A comparison of band gap and mean nearest-neighbour distance among single layers that contain oxygen

For 8 single layers that contain oxygen, the band gap and mean nearest-neighbour distance were calculated with vdW-DF-cx using SIESTA 5.4.2, and the results are collected in the following table.

| crystal | band gap (eV) | mean nearest-neighbour distance (Å) |
|---|---|---|
| LaIO | 3.4 | 2.749 |
| Sn3PbO4 | 2.5 | 2.241 |
| CaSn3O4 | 2.2 | 2.204 |
| GeSn3O4 | 2.4 | 2.154 |
| CuSnO2 | 0.0 | 2.026 |
| Cd2FeO6 | 0.0 | 1.927 |
| Mg2FeO6 | 0.0 | 1.887 |
| MoO3 | 1.5 | 1.779 |

The band gap and the mean nearest-neighbour distance broadly rise together. Where the band gap is larger, the mean nearest-neighbour distance is usually larger too. A counterexample is provided by MoO3, whose band gap of 1.5 eV is larger than the 0.0 eV of CuSnO2, while its mean nearest-neighbour distance of 1.779 Å is smaller than that of CuSnO2, which is 2.026 Å. The two ends of the range in mean nearest-neighbour distance are marked by LaIO, with 2.749 Å, and by MoO3, with 1.779 Å.